Calculated density of states near the Fermi level, surface energy, mean nearest-neighbour distance and work function for films that contain hafnium

This page collects the density of states near the Fermi level, surface energy, mean nearest-neighbour distance and work function of 7 films that contain hafnium, as calculated with PBE in Quantum ESPRESSO 7.5.

```
crystal,crystal structure,film,DOS within 0.2 eV of the Fermi level (states/eV per atom),surface energy (J/m²),mean nearest-neighbour distance (Å),work function (eV)
HfNbN2(11-20),P-6m2,6.1 Å,0.50,2.3,2.1014,3.9
HfNi2Si2(100),I4/mmm,5.6 Å,0.78,2.2,2.3480,4.6
Hf4CN(010),Cmmm,11.4 Å,0.74,2.1,2.2370,3.5
HfSi(010),Pnma,5.7 Å,0.38,1.8,2.5418,3.8
ZrHf(10-10),R-3m,4.6 Å,1.84,1.6,2.9815,3.8
HfPtSi2(100),Pmn2_1,6.2 Å,0.44,1.1,2.5456,4.4
SrHfZn2(110),P4/mmm,9.8 Å,0.75,0.7,2.9021,2.8
```

HfNbN2(11-20) has the highest surface energy in the table, at 2.3 J/m², while SrHfZn2(110) has the lowest surface energy, at 0.7 J/m². The mean nearest-neighbour distance and the surface energy run roughly against each other in this table, in that a larger mean nearest-neighbour distance usually comes with a lower surface energy. Comparing HfNi2Si2(100) and Hf4CN(010) shows an exception. The mean nearest-neighbour distance is larger for HfNi2Si2(100) (2.3480 Å) than for Hf4CN(010) (2.2370 Å). The surface energy, however, is higher for HfNi2Si2(100) (2.2 J/m²) than for Hf4CN(010) (2.1 J/m²). The mean nearest-neighbour distance of HfSi(010) and of HfPtSi2(100) is nearly identical, at 2.5418 Å and 2.5456 Å, yet the surface energy is 1.8 J/m² for HfSi(010) and 1.1 J/m² for HfPtSi2(100).